## Point defects in crystals that contain aluminium and their substitution energy, distance to the site's neighbours and change in volume per atom

For 11 point defects in crystals that contain aluminium, the substitution energy, distance to the site's neighbours and change in volume per atom were calculated with PET-OMat-S, using UPET 0.3.1. The results are given in the following table.

| crystal | crystal structure | defect | substitution energy (eV) | mean distance to neighbours (Å) | change in volume (%) |
|---|---|---|---|---|---|
| Al2AsP | R3m | Sn-doped, cell of 32 atoms | 1.3 | 2.593 | 1.32 |
| NbAl2Ni | I-4m2 | Zn-doped, cell of 36 atoms | 0.7 | 2.750 | -0.08 |
| AlN | rock salt | Ge-doped, cell of 54 atoms | 10.9 | 2.251 | 4.61 |
| Al2GaSb2As | Imm2 | Ge-doped, cell of 30 atoms | 0.8 | 2.653 | 0.35 |
| AlGaIn2O6 | P-6m2 | Cd-doped, cell of 30 atoms | 2.5 | 2.318 | 0.77 |
| Al10WMo | P312 | Fe-doped, cell of 48 atoms | 0.6 | 2.738 | -0.56 |
| Al2O3 | C2/m | Ge-doped, cell of 60 atoms | 3.9 | 1.779 | -0.10 |
| Hf3Al2WC2 | P3m1 | P-doped, cell of 32 atoms | 0.8 | 2.394 | 2.85 |
| AlIn3P4 | R3m | Zn-doped, cell of 32 atoms | 1.0 | 2.455 | 0.00 |
| LuAl3 | P6_3/mmc | Zn-doped, cell of 24 atoms | 0.1 | 2.970 | -0.23 |
| Al3GaIn2N6 | P3m1 | Si-doped, cell of 36 atoms | 1.1 | 1.827 | -0.73 |

The distance to the site's neighbours ranged from 1.779 Å for Ge-doped Al2O3 to 2.970 Å for Zn-doped LuAl3. In most cases, a larger distance to the site's neighbours was accompanied by a lower substitution energy. A comparison of Sn-doped Al2AsP and P-doped Hf3Al2WC2 gave a contrary result: Sn-doped Al2AsP had a larger distance to the site's neighbours (2.593 Å, against 2.394 Å for P-doped Hf3Al2WC2), but its substitution energy was higher (1.3 eV, against 0.8 eV). The tendency was also broken by Cd-doped AlGaIn2O6, whose distance to the site's neighbours of 2.318 Å was larger than the 1.827 Å of Si-doped Al3GaIn2N6, even though its substitution energy was higher, at 2.5 eV compared with 1.1 eV for Si-doped Al3GaIn2N6. Defect energies were computed for the neutral state, taking the pure elements as the reference for atoms added or removed.